Results for crystals of space group R3 that contain oxygen: minimum direct gap and effective electron mass

Here we turn to 8 crystals of space group R3 that contain oxygen. Their minimum direct gap and effective electron mass, as listed in the table, come from calculations with PBEsol+U performed in SIESTA. The structures used here are those obtained from a preceding relaxation with PBE. The mean atomic mass is not a calculated result. It follows directly from the chemical formula.

| crystal | minimum direct gap (eV) | mean atomic mass (u) | electron mass (mₑ) |
|---|---|---|---|
| Mg2TiGeO6 | 3.43 | 27 | 1.287 |
| Mg2TiSiO6 | 3.86 | 22 | 2.071 |
| Li2WSnO6 | 2.75 | 41 | 0.738 |
| Mg2HfSiO6 | 4.80 | 35 | 0.516 |
| Mg2ZrSiO6 | 4.60 | 26 | 0.882 |
| TiCd2GeO6 | 2.21 | 44 | 0.315 |
| Ti2ZnGeO6 | 2.19 | 33 | 1.762 |
| Mg2SiSnO6 | 3.35 | 29 | 0.349 |

The table shows a general tendency for the mean atomic mass to decrease with increasing effective electron mass, even if individual crystals depart from it. A comparison of Li2WSnO6 with Mg2SiSnO6 runs the other way. With 0.738 mₑ against 0.349 mₑ, the effective electron mass of Li2WSnO6 is larger, while its mean atomic mass, 41 u against 29 u, is higher. The largest effective electron mass in the table, 2.071 mₑ, belongs to Mg2TiSiO6, whereas TiCd2GeO6 has the smallest, 0.315 mₑ.